Calculated lattice parameter a and lattice parameter b of crystals of space group P2 that contain nitrogen

The table lists the lattice parameter a and lattice parameter b of 6 crystals of space group P2 that contain nitrogen. All values were calculated with r2SCAN in the unnamed code.

| crystal | a (Å) | b (Å) |
|---|---|---|
| Ta3Mo3C5N | 4.1125 | 5.116 |
| Al2Ga2Sb2PN | 5.5163 | 5.462 |
| Ta3Mo3CN5 | 4.0816 | 5.037 |
| Al2Ga2AsPN2 | 4.9827 | 4.987 |
| Ta3Mo3C4N2 | 4.0993 | 5.095 |
| Y2Sc2AlIn3N8 | 5.6238 | 6.596 |

In most cases, the crystal with the larger lattice parameter b also has the larger lattice parameter a. Ta3Mo3C4N2 and Al2Ga2AsPN2 go against this tendency. The lattice parameter b of Ta3Mo3C4N2 is larger, at 5.095 Å against 4.987 Å. Yet its lattice parameter a is smaller, at 4.0993 Å against 4.9827 Å. The largest lattice parameter a belongs to Y2Sc2AlIn3N8. The smallest lattice parameter a belongs to Ta3Mo3CN5.